# Table of net spin moment per atom and electron affinity for films that contain oxygen

The net spin moment per atom and electron affinity in this table come from PBE calculations in VASP and cover 10 films that contain oxygen.

| crystal | crystal structure | film | net moment per atom (μB) | electron affinity (eV) |
|---|---|---|---|---|
| NaGdO2(001) | I4_1/amd | 8.0 Å | 1.75 | 1.5 |
| KGdSeO(11-20) | R3m | 3.8 Å | 1.75 | 2.6 |
| GdO(110) | zinc blende | 7.6 Å | 3.50 | 2.6 |
| MnZnSO(11-20) | P3m1 | 3.6 Å | 1.25 | 3.6 |
| BaFe2P2O8(100) | P-1 | 12.1 Å | 0.62 | 4.5 |
| HfVO4(010) | Pc | 9.9 Å | 0.17 | 4.5 |
| TiNiO3(0001) | R-3 | 9.2 Å | 0.40 | 4.8 |
| Zn2NiO3(110) | – | 10 Å, Ni at the surface | 0.33 | 5.0 |
| VGeO4(010) | Cmmm | 6.4 Å | 0.17 | 5.2 |
| CrO2(001) | P4_2/mnm | 7.3 Å | 0.67 | 6.4 |

Of the entries, 3 contain gadolinium. Their mean net spin moment per atom is 2.33 μB, while the other crystals come to 0.52 μB. I see a general tendency for a larger net spin moment per atom to go with a smaller electron affinity. One case against the trend: for CrO2(001) the net spin moment per atom is 0.67 μB and the electron affinity is 6.4 eV, for HfVO4(010) the net spin moment per atom is 0.17 μB and the electron affinity is 4.5 eV. The larger net spin moment per atom here comes with the larger electron affinity.